**Computed maximum atomic spin moment and maximum gap near the Fermi level for manganese-doped crystals**

The following table holds 8 manganese-doped crystals together with their maximum atomic spin moment and maximum gap near the Fermi level, all calculated by me with PBEsol in the unnamed plane-wave code.

| crystal | crystal structure | defect | max. spin moment of an atom (μB) | max. gap near the Fermi level (eV) |
|---|---|---|---|---|
| Mg2PN3 | Cmc2_1 | Mn-doped, cell of 48 atoms | 3.9 | 1.72 |
| SrTiO3 | I4/mcm | Mn-doped, cell of 40 atoms | 2.4 | 1.48 |
| AlN | wurtzite | Mn-doped, cell of 72 atoms | 3.1 | 1.30 |
| InGaZnO4 | R3m | Mn-doped, cell of 49 atoms | 3.4 | 1.29 |
| MgZnCd2S4 | P3m1 | Mn-doped, cell of 32 atoms | 4.0 | 1.23 |
| ZnSe | wurtzite | Mn-doped, cell of 36 atoms | 4.2 | 1.06 |
| CrF2 | P2_1/c | Mn-doped, −1.2% biaxial strain in the (100) plane, cell of 36 atoms | 4.1 | 0.69 |
| CdSe | wurtzite | Mn-doped, cell of 36 atoms | 4.2 | 0.37 |

Among these crystals, the maximum gap near the Fermi level of Mn-doped Mg2PN3 is largest, at 1.72 eV, while that of Mn-doped CdSe is smallest, at 0.37 eV. Crystals with a larger maximum gap near the Fermi level mostly have a smaller maximum atomic spin moment. The tendency does not hold for Mn-doped Mg2PN3 and Mn-doped AlN: although the maximum gap near the Fermi level of Mn-doped Mg2PN3 (1.72 eV) is larger than that of Mn-doped AlN (1.30 eV), the maximum atomic spin moment of Mn-doped Mg2PN3 (3.9 μB) is larger than that of Mn-doped AlN (3.1 μB).